Data on crystals with the Heusler structure: elastic constant C11, lattice parameter a and elastic constant C12

The following data cover 15 crystals with the Heusler structure. Their elastic constant C11, lattice parameter a and elastic constant C12 were calculated with r2SCAN, using GPAW.

```
crystal  C11 (GPa)  a (Å)  C12 (GPa)
CsNa2Bi       35.9  8.210        7.5
CsNa2Sb       40.7  8.071        8.4
Ca2LiTl       47.2  7.688       20.2
Li2InAg       47.5  6.467       36.4
LiPd2Pb       98.5  6.446      102.3
LiMgPd2      124.7  6.144       76.2
LiIn2Rh      124.9  6.473       89.7
LiPd2Sn      125.5  6.307      112.6
LiNi2Sn      128.8  5.948      122.1
LiZn2Rh      129.9  5.976      106.2
LiPd2Si      180.3  5.924      138.8
LiCrRu2      328.2  5.801      172.8
AlRu2Mo      342.5  6.091      218.1
LiCo2Si      351.7  5.434      115.0
NbAlRu2      436.3  6.161      152.3
```

The values of elastic constant C12 span the interval between CsNa2Bi, with 7.5 GPa, and AlRu2Mo, with 218.1 GPa. There is a general tendency for a higher elastic constant C12 to be accompanied by a higher elastic constant C11. LiPd2Si is an exception: its elastic constant C12 is higher than that of LiCo2Si (138.8 GPa against 115.0 GPa), yet its elastic constant C11 is lower (180.3 GPa against 351.7 GPa). AlRu2Mo and NbAlRu2 likewise break the trend. The elastic constant C12 of AlRu2Mo is higher, at 218.1 GPa compared with 152.3 GPa, whereas its elastic constant C11 is lower: 342.5 GPa against 436.3 GPa for NbAlRu2.